Crystals of space group Pmc2_1: volume per atom and formation energy

For 12 crystals of space group Pmc2_1 I calculated volume per atom and formation energy with LDA. The runs were done in VASP, and the results are in the table. Mean atomic mass is fixed by composition and is listed for reference, not as a result.

```
crystal	mean atomic mass (u)	volume per atom (Å³)	formation energy (eV/atom)
ZrPt2Si3	94.27	15.80	-0.74
LiGe3P3	45.39	19.25	-0.19
KGe3P3	49.99	23.97	-0.20
NbPt2Si3	94.55	14.91	-0.73
VPt2Si3	87.56	13.92	-0.69
AlCoNiAs	54.88	12.51	-0.45
Pt2MoSi3	95.06	14.39	-0.70
TaPt2Si3	109.23	14.90	-0.68
Cs2GePbI6	130.71	39.32	-1.24
LiLaI4	108.91	35.75	-1.71
NaGe3P3	47.69	21.40	-0.17
NbAl3Pt2	94.00	15.00	-0.67
```

Crystals with a higher formation energy tend to have a lower mean atomic mass, though not without exceptions. Compare TaPt2Si3 with ZrPt2Si3: formation energy -0.68 eV/atom against -0.74 eV/atom, so TaPt2Si3 has the higher formation energy. Its mean atomic mass, 109.23 u, is still higher than the 94.27 u of ZrPt2Si3.